The table lists the volume per atom and formation energy of 19 crystals that contain selenium, which we calculate with PET-OMat-S in UPET. The mean atomic mass does not come from the calculations but follows from the formula.

```
crystal              volume per atom (Å³)  mean atomic mass (u)  formation energy (eV/atom)
Ni2SeS (R3m)                        14.91                  57.1                     -0.3113
Pb4TeSe2S (R3m)                     30.54                 143.3                     -0.5153
Nb5Se2S2 (C2/m)                     18.31                  76.3                     -0.7774
Al2Cu2SeS3 (C2)                     19.49                  44.5                     -0.7667
Co2GeSeS2 (P2_1)                    14.66                  55.6                     -0.3619
Zn4Hg2SeS5 (P3m1)                   22.85                  75.2                     -0.5479
BaCd3Se4 (Pm-3m)                    27.96                  98.8                     -0.6996
Ge3SnTe2SeS (Pm)                    27.09                  87.9                     -0.1988
ZnHgPbSe3 (P3m1)                    31.10                 118.3                     -0.3809
TaCrSe4 (Cmmm)                      22.65                  91.5                     -0.5001
Be3PbSe2S2 (R3m)                    19.57                  57.0                     -0.6862
Co3Si2SeS (R3m)                     13.25                  49.1                     -0.2061
Mg3ZnCd4Te5Se3 (Pm)                 32.07                  91.4                     -0.6912
Se3S (Im-3m)                        21.31                  67.2                      0.3029
MgPb2SeS2 (Imm2)                    25.19                  97.0                     -0.7620
LiSe (P6_3/mmc)                     19.48                  43.0                     -0.9031
Pd6Te5Se (R32)                      21.50                 113.0                     -0.3458
Zn3HgSe4 (P-4m2)                    25.28                  89.1                     -0.5699
Cd5HgSe4S2 (P3m1)                   28.78                  95.2                     -0.5522
```

The volume per atom ranges from 13.25 Å³ for Co3Si2SeS to 32.07 Å³ for Mg3ZnCd4Te5Se3. Crystals with a higher mean atomic mass mostly have a larger volume per atom as well. Pd6Te5Se and Ge3SnTe2SeS run against this tendency: Pd6Te5Se has the higher mean atomic mass of the two (113.0 u against 87.9 u), yet its volume per atom, 21.50 Å³, is smaller than that of Ge3SnTe2SeS, 27.09 Å³. Another exception involves BaCd3Se4 and Mg3ZnCd4Te5Se3. Although the mean atomic mass of BaCd3Se4 is higher (98.8 u against 91.4 u), the volume per atom of BaCd3Se4 is smaller than that of Mg3ZnCd4Te5Se3 (27.96 Å³ against 32.07 Å³). The mean atomic mass barely separates TaCrSe4 (91.5 u) from Mg3ZnCd4Te5Se3 (91.4 u), yet their volume per atom differs clearly, at 22.65 Å³ and 32.07 Å³. Averaged over the 3 crystals that contain cadmium, the volume per atom comes to 29.60 Å³, against 21.70 Å³ for the rest.